# Poisson's ratio, longitudinal speed of sound and transverse speed of sound of crystals of space group Fm-3m

Listed are 10 crystals of space group Fm-3m. For each, Poisson's ratio, longitudinal speed of sound and transverse speed of sound were calculated with PET-OMat-S, using UPET.

```
crystal    Poisson's ratio  longitudinal speed of sound (km/s)  transverse speed of sound (km/s)
Sr2MnFeO6             0.23                               6.565                              3.87
Cr3Si                 0.26                               6.562                              3.73
Fe3Si                 0.28                               6.544                              3.60
MnFeNi6               0.29                               5.986                              3.28
MnNi6Pt               0.30                               5.480                              2.92
MnNi6Sn               0.30                               5.454                              2.90
Al7Pt                 0.32                               4.998                              2.55
Ta8Si7C               0.37                               4.723                              2.17
Rb2KScF6              0.31                               3.982                              2.10
Cs2TlNiF6             0.29                               3.655                              1.97
```

Crystals with a higher longitudinal speed of sound tend to have a lower Poisson's ratio. Al7Pt departs from the tendency relative to Cs2TlNiF6: longitudinal speed of sound 4.998 km/s against 3.655 km/s, Poisson's ratio 0.32 against 0.29. Its Poisson's ratio is thus higher although its longitudinal speed of sound is higher. Crystals that contain iron (3 entries) have a mean Poisson's ratio of 0.27, the others one of 0.31.